The data set covers 7 crystals of space group Amm2 that contain lead. Their lattice parameter a and density are computed values, from LDA calculations run in CP2K. The column giving mean atomic mass is obtained from each formula and is not an outcome of the calculations.

| crystal | a (Å) | mean atomic mass (u) | density (g/cm³) |
|---|---|---|---|
| Si7Pb | 3.9139 | 50 | 3.9 |
| PbTiO3 | 3.8564 | 61 | 8.4 |
| PbZrO3 | 4.0757 | 69 | 8.2 |
| ZrSn2Pb3O9 | 4.0536 | 73 | 8.9 |
| SnPbO3 | 4.0126 | 75 | 9.3 |
| Sn3PbO4 | 3.8398 | 78 | 7.6 |
| Si5Pb3 | 4.0140 | 95 | 6.3 |

The density of a crystal here gives little indication of its lattice parameter a. Of the crystals in the table, 3 contain tin. Their mean density is 8.6 g/cm³, whereas the others average 6.7 g/cm³.